## Crystals that contain aluminium: Drude plasma energy, density and c-axis product of resistivity and mean free path

The table listed the Drude plasma energy, density and c-axis product of resistivity and mean free path of 8 crystals that contain aluminium, calculated with r2SCAN in the unnamed code.

| crystal | Drude plasma energy (eV) | density (g/cm³) | c-axis product of resistivity and mean free path (×10⁻¹⁶ Ω m²) |
|---|---|---|---|
| Al2Re (P6_3/mmc) | 3.6 | 8.14 | 40.207 |
| NbAlC (R3m) | 3.8 | 5.79 | 28.243 |
| TiAl (I4_1/amd) | 2.9 | 3.83 | 18.081 |
| Zr2TiAl (P4/mmm) | 4.7 | 5.36 | 13.952 |
| NbAlC (P4/nmm) | 6.2 | 5.59 | 13.719 |
| Hf2Al3Ir (R-3m) | 4.1 | 10.51 | 12.901 |
| TiNbAl2 (I4/mmm) | 4.7 | 4.96 | 10.998 |
| AlRu (CsCl type) | 8.0 | 8.02 | 5.625 |

In these data, the density did not follow the Drude plasma energy in any recognisable way. No crystal in the table exceeded Hf2Al3Ir in density, which came to 10.51 g/cm³, and none fell below TiAl, at 3.83 g/cm³.